For 13 point defects in crystals that contain cobalt, the density of states near the Fermi level and maximum atomic spin moment come from calculations with PBEsol in SIESTA. The table collects them.

```
crystal   crystal structure                                              defect  DOS within 0.4 eV of the Fermi level (states/eV per atom)  max. spin moment of an atom (μB)
Al2CoAg              P4/mmm     12.5% Ni, −3% biaxial strain in the (001) plane                                                      0.410                             0.374
Zn11Co2               I-43m   Co-on-Zn antisite (site 1 of 3), cell of 26 atoms                                                      0.494                             0.730
LiCo2O4                Imma                          Cu-doped, cell of 28 atoms                                                      0.655                             2.442
FeCo              CsCl type                                              25% Ru                                                      0.763                             2.842
Fe3Co2Pd             P4/mmm                                            16.7% Pt                                                      0.872                             2.830
Co                      hcp  6.25% Ag, −1.2% biaxial strain in the (0001) plane                                                      0.978                             1.586
LiCo2              P6_3/mmc   Li-on-Co antisite (site 1 of 2), cell of 36 atoms                                                      0.979                             1.562
Co2NiCu                Pmm2                                              25% Pt                                                      1.091                             1.662
Co2Ni3Pd               P3m1    8.33% Zn, −3% biaxial strain in the (0001) plane                                                      1.135                             1.725
Co2AuSn                Pmmm       25% In, +1% biaxial strain in the (100) plane                                                      1.179                             0.341
CoRh                WC type    12.5% Ni, +2% biaxial strain in the (0001) plane                                                      1.259                             1.878
YCo5                 P6/mmm                                              10% Fe                                                      1.309                             2.443
NbCo2           cubic Laves                        Nb vacancy, cell of 23 atoms                                                      1.424                             0.002
```

The data give no clear trend between the density of states near the Fermi level and the maximum atomic spin moment. The density of states near the Fermi level is highest for the Nb vacancy in NbCo2 (1.424 states/eV per atom) and lowest for Al2CoAg with 12.5% Ni (0.410 states/eV per atom).